# Table of density of states near the Fermi level and maximum atomic spin moment for crystals of three elements

For 10 crystals of three elements, we calculated the density of states near the Fermi level and maximum atomic spin moment with PBEsol, using VASP. The results are collected in the table.

| crystal | DOS within 0.2 eV of the Fermi level (states/eV per atom) | max. spin moment of an atom (μB) |
|---|---|---|
| Fe4CoNi3 (I4/mmm) | 0.88 | 2.48 |
| KErH2 (P-3m1) | 1.67 | 2.47 |
| BaCuO2 (Pmma) | 0.66 | 0.17 |
| AlCo4Ge3 (R3) | 0.72 | 0.29 |
| CoH2O2 (Cm) | 0.51 | 2.59 |
| TiCrN2 (P4/mmm) | 0.39 | 2.29 |
| YMn2Si2 (I4/mmm) | 0.52 | 1.79 |
| MnMo3P4 (P-6m2) | 0.50 | 0.66 |
| Mn2Zn2N (Cmmm) | 0.74 | 1.74 |
| LuMn2Sb2 (P-3m1) | 0.68 | 3.40 |

No clear connection between the maximum atomic spin moment and the density of states near the Fermi level can be seen in this table. A close maximum atomic spin moment does not mean a close density of states near the Fermi level. For Fe4CoNi3, the maximum atomic spin moment is 2.48 μB and the density of states near the Fermi level 0.88 states/eV per atom, for KErH2 the maximum atomic spin moment is 2.47 μB and the density of states near the Fermi level 1.67 states/eV per atom.